# Films with (010) faces and their minimum direct gap, electron affinity, ionisation energy and surface energy

We ran r2SCAN calculations in VASP for 7 films with (010) faces. The table shows the resulting minimum direct gap, electron affinity, ionisation energy and surface energy.

\begin{tabular}{lrrrrrr}
\hline
crystal & crystal structure & film & minimum direct gap (eV) & electron affinity (eV) & ionisation energy (eV) & surface energy (J/m²) \\
\hline
CsBaI3(010) & Pnma & 10.5 Å & 4.18 & 1.876 & 6.058 & 0.198 \\
CdBiS2Br(010) & C2/m & 4.0 Å & 2.72 & 3.851 & 6.565 & 0.234 \\
Na3PN2O6(010) & Imm2 & 5.2 Å & 2.99 & 2.448 & 5.378 & 0.278 \\
CdPbAsP(010) & Cc & 4.3 Å & 1.29 & 4.347 & 5.370 & 0.454 \\
Cd4PbS5(010) & C2/m & 7.8 Å & 1.50 & 4.022 & 5.198 & 0.559 \\
SnSiO4(010) & Cmmm & 16.1 Å & 2.25 & 5.258 & 7.420 & 1.471 \\
HfO2(010) & P2\_1/c & 5.2 Å & 2.41 & 1.609 & 4.014 & 2.844 \\
\hline
\end{tabular}

The electron affinity is largest for SnSiO4(010) (5.258 eV) and smallest for HfO2(010) (1.609 eV). Crystals with a larger minimum direct gap tend to have a smaller electron affinity. Not all crystals follow it. Na3PN2O6(010) has a larger minimum direct gap than HfO2(010), 2.99 eV versus 2.41 eV. Its electron affinity, however, is larger: 2.448 eV versus 1.609 eV. The mean electron affinity is 4.073 eV for the 3 crystals that contain cadmium. It is 2.798 eV for the remaining crystals.